**Crystals that contain platinum: maximum atomic spin moment, density and formation energy**

This table holds calculated values of the maximum atomic spin moment, density and formation energy for 8 crystals that contain platinum. All calculations used WC and were run in GPAW.

```
crystal,max. spin moment of an atom (μB),density (g/cm³),formation energy (eV/atom)
CeGa3Pt (I-4m2),0.427,9.7,-0.68
NbCo2Pt (P4/mmm),0.459,13.0,-0.40
Ni3Pt (Cu3Au type),0.722,13.1,-0.06
VPt (CsCl type),1.507,13.8,-0.20
CoPt (CsCl type),1.859,15.9,0.12
FeNiPt2 (P4/mmm),2.822,15.8,-0.15
MnGaPt2 (Heusler),3.584,14.7,-0.43
MnPt3 (Cu3Au type),3.607,18.1,-0.30
```

In most cases, the crystal with the larger maximum atomic spin moment also has the higher density. Compare MnGaPt2 and CoPt: MnGaPt2 has a larger maximum atomic spin moment, 3.584 μB against 1.859 μB, and still its density of 14.7 g/cm³ is lower than the 15.9 g/cm³ of CoPt.

Compare MnGaPt2 (maximum atomic spin moment 3.584 μB, density 14.7 g/cm³) with MnPt3 (maximum atomic spin moment 3.607 μB, density 18.1 g/cm³): close in the first, clearly apart in the second. Of all entries, MnPt3 has the largest maximum atomic spin moment (3.607 μB), while CeGa3Pt has the smallest (0.427 μB).